For 15 films that contain silicon, the mean nearest-neighbour distance, surface energy and work function were calculated with r2SCAN using the unnamed code, and the results are collected in the following table.

| crystal | crystal structure | film | mean nearest-neighbour distance (Å) | surface energy (J/m²) | work function (eV) |
|---|---|---|---|---|---|
| MoSiC2(11-20) | P6_3mc | 4.6 Å | 1.8608 | 1.87 | 4.72 |
| WMoSi2C4(11-20) | P3m1 | 6.2 Å | 1.8729 | 2.15 | 4.72 |
| Si2GeSnC2(100) | I-4m2 | 5.2 Å | 2.0137 | 1.56 | 5.07 |
| Co2NiSi6(11-20) | P-3m1 | 7.5 Å | 2.2885 | 1.81 | 5.09 |
| NiPtSi2(010) | Pmc2_1 | 11.7 Å | 2.3127 | 2.20 | 4.71 |
| NiIrSi2(010) | Pmc2_1 | 17.9 Å | 2.3134 | 2.86 | 4.72 |
| HfNi2Si2(100) | I4/mmm | 9.3 Å | 2.3374 | 2.42 | 4.71 |
| NiPtSiGe(010) | Pmn2_1 | 10.8 Å | 2.3714 | 1.56 | 4.82 |
| NiPdSiGe(010) | Pmn2_1 | 10.9 Å | 2.3771 | 1.50 | 4.70 |
| ThRh2Si2(100) | I4/mmm | 6.1 Å | 2.5038 | 1.99 | 4.11 |
| VMo4Si2Ge(101) | I4/mcm | 8.6 Å | 2.5198 | 2.21 | 4.31 |
| WMoSi3Ge(010) | Amm2 | 9.2 Å | 2.5301 | 2.21 | 4.26 |
| Ta2NbSi2Ge4(001) | C222 | 20.0 Å | 2.6078 | 1.94 | 4.41 |
| Th2SiGe(010) | Pmc2_1 | 5.9 Å | 2.8258 | 1.45 | 3.14 |
| Na2CdSi(110) | F-43m | 7.4 Å | 2.8873 | 0.48 | 2.39 |

No clear relation between the mean nearest-neighbour distance and the surface energy is apparent in this table. The two ends of the range in surface energy are marked by NiIrSi2(010), with 2.86 J/m², and by Na2CdSi(110), with 0.48 J/m². Although the mean nearest-neighbour distance of Co2NiSi6(11-20) (2.2885 Å) is close to that of NiIrSi2(010) (2.3134 Å), the surface energy is 1.81 J/m² for the one and 2.86 J/m² for the other.